## Computed formation energy, effective hole mass and effective electron mass of crystals that contain tungsten

The table lists formation energy, effective hole mass and effective electron mass for 15 crystals that contain tungsten, calculated at the r2SCAN+rVV10 level with the unnamed plane-wave code. The mean atomic mass needs no calculation of the crystal and is derived from the formula alone.

```
crystal           formation energy (eV/atom)  hole mass (mₑ)  electron mass (mₑ)  mean atomic mass (u)
Cr3WO12 (Pm)                          -1.754           2.372               1.987                  33.2
CrWO6 (Pm)                            -1.910           3.098               1.649                  41.5
SrMnWO6 (P312)                        -2.592           1.828               2.789                  46.9
WMoO6 (P2_1/m)                        -2.163           1.675               0.615                  47.0
BaCaWPbO6 (I-4)                       -2.669           1.368               0.879                  66.4
CaWPb2O6 (I4/m)                       -2.205           0.746               0.844                  73.4
W3MoS8 (P-6m2)                        -1.013           0.705               0.657                  75.3
WS2 (R3m)                             -0.993           0.655               0.559                  82.7
WMoSe2S2 (P-6m2)                      -0.861           0.771               0.412                  83.6
WMo3Se8 (P-6m2)                       -0.721           0.974               0.592                  92.0
Ag2WSe4 (I-42m)                       -0.230           0.689               1.234                 102.2
W3Te2S4 (P1)                          -0.674           0.926               0.693                 103.9
W2Te3S (Cm)                           -0.277           1.356               0.505                 130.4
W2Te3Se (P-6m2)                       -0.190           0.586               0.427                 138.2
W2Te3Se (P-3m1)                       -0.191           0.637               0.502                 138.2
```

A larger effective electron mass generally goes with a lower mean atomic mass across these crystals. Ag2WSe4 and WMoO6 go against this tendency: Ag2WSe4 has the larger effective electron mass (1.234 mₑ against 0.615 mₑ), yet its mean atomic mass is higher (102.2 u against 47.0 u). The comparison of W3Te2S4 with WS2 gives one more exception. Although W3Te2S4 has the larger effective electron mass of the two, 0.693 mₑ against 0.559 mₑ, its mean atomic mass of 103.9 u is higher than the 82.7 u found for WS2. The effective electron mass ranges from 0.412 mₑ for WMoSe2S2 to 2.789 mₑ for SrMnWO6. For the 6 crystals that contain oxygen, the mean effective electron mass comes to 1.461 mₑ, while the other crystals give 0.620 mₑ.